### Crystals of space group C2/m: formation energy and density of states near the Fermi level

For 13 crystals of space group C2/m we calculated the formation energy and density of states near the Fermi level with rev-vdW-DF2, using Quantum ESPRESSO 7.5, and collected the results in the table below. The mean atomic mass is included for reference. It follows from the formula and involves no calculation of the crystal.

| crystal | formation energy (eV/atom) | mean atomic mass (u) | DOS within 0.2 eV of the Fermi level (states/eV per atom) |
|---|---|---|---|
| Ge3Te2Se2S2 | −0.10 | 77 | 0.45 |
| B2AsN | −0.11 | 28 | 0.12 |
| AgAuS2 | −0.14 | 92 | 0.12 |
| PtSbSe3 | −0.20 | 111 | 0.44 |
| SiSI2 | −0.20 | 78 | 0.43 |
| Ga4Te3Se3 | −0.27 | 90 | 0.33 |
| PtMoSe4 | −0.27 | 101 | 0.54 |
| Ge2Sn2Se3S3 | −0.35 | 72 | 0.39 |
| PtReS4 | −0.35 | 85 | 0.52 |
| PtMoS4 | −0.47 | 70 | 0.53 |
| NbSnS4 | −0.78 | 57 | 0.41 |
| Hf2TiTe6 | −0.78 | 130 | 0.35 |
| Ta2PdS6 | −0.98 | 73 | 0.15 |

Of the crystals listed, Ge3Te2Se2S2 has the highest formation energy (−0.10 eV/atom) and Ta2PdS6 the lowest (−0.98 eV/atom). In this table the mean atomic mass and the formation energy show no clear relation.